### Crystals that contain phosphorus: minimum direct gaps

Here are the calculated minimum direct gaps of 10 crystals that contain phosphorus. Method: RPBE, run in GPAW. The structures were relaxed beforehand with PBE. Unlike the other columns, the mean atomic mass follows directly from the formula.

```
crystal          mean atomic mass (u)  minimum direct gap (eV)
Ca2PbP2 (P-4m2)                    70                    0.645
Na2AuP (Cmcm)                      68                    0.439
Ga4As3P (I-42m)                    67                    0.660
GaInP2 (P3m1)                      62                    0.790
Al3Sb2P (I-4m2)                    59                    0.899
Al5GaAs4P2 (Cm)                    47                    1.800
Al4GaP5 (I-4)                      33                    2.174
Li2TaPO6 (R-3)                     32                    3.895
MoP2O8 (Pnnm)                      26                    1.034
BPC2 (P222_1)                      16                    0.784
```

In minimum direct gap, Na2AuP sits at the bottom with 0.439 eV. Li2TaPO6 sits at the top with 3.895 eV. Crystals with a higher mean atomic mass mostly have a smaller minimum direct gap. Compare Al5GaAs4P2 and BPC2. Al5GaAs4P2 has a higher mean atomic mass (47 u, against 16 u for BPC2), but a larger minimum direct gap (1.800 eV, against 0.784 eV).